### Calculated values of elastic constant C11, Debye temperature, bulk modulus and minimum optical phonon frequency for crystals of space group P3m1

Using UPET with PET-OMat-S, I obtained the elastic constant C11, Debye temperature, bulk modulus and minimum optical phonon frequency of 13 crystals of space group P3m1, listed in the table below.

\begin{tabular}{lrrrr}
\hline
crystal & C11 (GPa) & elastic Debye temperature (K) & bulk modulus (GPa) & min. optical phonon at Γ (cm⁻¹) \\
\hline
CuAuSnBi & 87 & 142.39 & 70 & 61 \\
Cd6Te3Se2S & 62 & 170.79 & 40 & 19 \\
CoCuAuSn & 118 & 181.14 & 98 & 98 \\
Mn2Cd4Se3S3 & 71 & 203.64 & 49 & 23 \\
ScAlAs2 & 80 & 216.91 & 57 & 46 \\
Hf4PtSnC4 & 167 & 220.10 & 126 & 32 \\
AlNiPt & 244 & 319.91 & 172 & 87 \\
TiAlCu & 143 & 334.05 & 97 & 93 \\
Ni2AgRh & 266 & 338.46 & 164 & 59 \\
Ta3VN2 & 367 & 361.05 & 247 & 48 \\
Co2NiRh & 342 & 461.31 & 193 & 105 \\
HfWCN & 579 & 542.38 & 299 & 129 \\
NbSi3C4 & 388 & 742.10 & 195 & 101 \\
\hline
\end{tabular}

As a rule, though with some exceptions, I find a higher minimum optical phonon frequency for crystals whose elastic constant C11 is higher. For Ta3VN2 and CoCuAuSn, the trend is reversed: Ta3VN2 has the higher elastic constant C11 of the two (367 GPa and 118 GPa), but the minimum optical phonon frequency of Ta3VN2 (48 cm⁻¹) is lower than that of CoCuAuSn (98 cm⁻¹). I obtain the highest minimum optical phonon frequency for HfWCN, with 129 cm⁻¹, and the lowest for Cd6Te3Se2S, with 19 cm⁻¹.

I should add that these results say nothing about whether each crystal can actually be made. Some have not been made and exist only on paper.